Calculated values of Young's modulus and bulk modulus, crystals of three elements

Below are the Young's modulus and bulk modulus of 10 crystals of three elements. All values come from PET-MAD-S 1.6 calculations run in UPET 0.3.1.

| crystal | structure | Young's modulus (GPa) | bulk modulus (GPa) |
|---|---|---|---|
| LaGa3Au | I-4m2 | 87.04 | 81.0 |
| MgZnO2 | Pmm2 | 120.73 | 133.9 |
| Si5Ge2Pb5 | Pmm2 | 57.22 | 52.5 |
| Ga4BiSb3 | Pmm2 | 68.73 | 45.6 |
| TaAlRu2 | Heusler | 305.30 | 218.2 |
| ZrSi2C3 | P6_3mc | 157.64 | 173.5 |
| ZnHg4S5 | R3m | 42.50 | 57.1 |
| Pb3SeS2 | C2/m | 66.10 | 53.2 |
| Ga2TeS2 | I4_1md | 55.05 | 31.5 |
| TiMoSi2 | Pmmm | 143.80 | 150.7 |

In general, a higher Young's modulus goes with a higher bulk modulus in this table. The tendency does not hold for Ga4BiSb3 and ZnHg4S5. Although Ga4BiSb3 has a higher Young's modulus (68.73 GPa against 42.50 GPa), its bulk modulus is lower (45.6 GPa against 57.1 GPa).